## Computed band gap, effective hole mass and effective electron mass for a set of crystals of four elements

Listed below are 7 crystals of four elements with their band gap, effective hole mass and effective electron mass, calculated in VASP 6.6.1 at the PBE+D3(BJ) level. All calculations start from structures relaxed earlier with r2SCAN.

```
crystal     structure  band gap (eV)  hole mass (mₑ)  electron mass (mₑ)
Cs2Pb2I5Br     I4/mmm          1.414             0.1                 0.2
CsPbI2Br       P4/mmm          1.417             0.1                 0.2
Cs2Pb2IBr5     I4/mmm          1.551             0.2                 0.2
ZnCdSiO4         Imma          1.656             1.1                 0.3
Zn4SiGe3N8         P1          2.055             1.2                 0.2
MgZnSiO4         Imma          3.224             1.1                 0.3
LaLuAl2O6       P-3m1          3.341             2.0                 0.4
```

- The mean effective hole mass is 0.1 mₑ among the 3 crystals that contain lead and 1.4 mₑ among the others.
- As a tendency, the crystals with the larger effective hole masses also have the larger band gaps.
- Zn4SiGe3N8 and MgZnSiO4 depart from this tendency. The effective hole mass of Zn4SiGe3N8 is larger (1.2 mₑ against 1.1 mₑ), but its band gap is smaller (2.055 eV against 3.224 eV).